## Data for tellurium vacancies: calculated gap between filled and empty levels and defect formation energy

We calculated the gap between filled and empty levels and defect formation energy of 10 tellurium vacancies with PBEsol. The calculations were run in VASP 6.6.1, and the results are collected in the table below.

| crystal | crystal structure | defect | gap between filled and empty levels (eV) | defect formation energy (eV) |
|---|---|---|---|---|
| Zn3Cd3Te4Se2 | P3m1 | Te vacancy (site 3 of 4), cell of 35 atoms | 0.204 | 3.0 |
| MgCdTe2 | R3m | Te vacancy (next to 3 Cd and 1 Mg), cell of 27 atoms | 1.388 | 2.7 |
| Zn2TeSe | R3m | Te vacancy, cell of 27 atoms | 1.113 | 2.5 |
| HgCdTe2 | P3m1 | Te vacancy (next to 3 Cd and 1 Hg), cell of 35 atoms | 0.223 | 1.8 |
| SrBi2Te4 | – | Te vacancy (3-fold site), sheet, cell of 27 atoms | 0.624 | 1.7 |
| GeSb2Te4 | – | Te vacancy (next to 6 Sb), sheet, cell of 27 atoms | 0.000 | 1.7 |
| Ge2TeS | Cm | Te vacancy (site 2 of 2), cell of 31 atoms | 0.000 | 1.6 |
| Ge3SnTe4 | Cm | Te vacancy (site 3 of 4), cell of 31 atoms | 0.000 | 1.6 |
| Ge2BiSbTe5 | Cm | Te vacancy (site 4 of 5), cell of 35 atoms | 0.000 | 1.5 |
| Te | P3_121 | Te vacancy, cell of 26 atoms | 0.000 | 0.9 |

For the 4 crystals that contain germanium, the mean gap between filled and empty levels comes to 0.000 eV. The remaining crystals give a mean of 0.592 eV. The gap between filled and empty levels and the defect formation energy tend to go together here. Where the gap between filled and empty levels is larger, the defect formation energy is mostly higher as well. Compare the Te vacancy in Zn2TeSe with the Te vacancy in Zn3Cd3Te4Se2: the gap between filled and empty levels of the Te vacancy in Zn2TeSe is larger (1.113 eV against 0.204 eV), while its defect formation energy is lower (2.5 eV against 3.0 eV). This runs against the tendency. These energies describe neutral defects, where atoms are exchanged with the pure elements.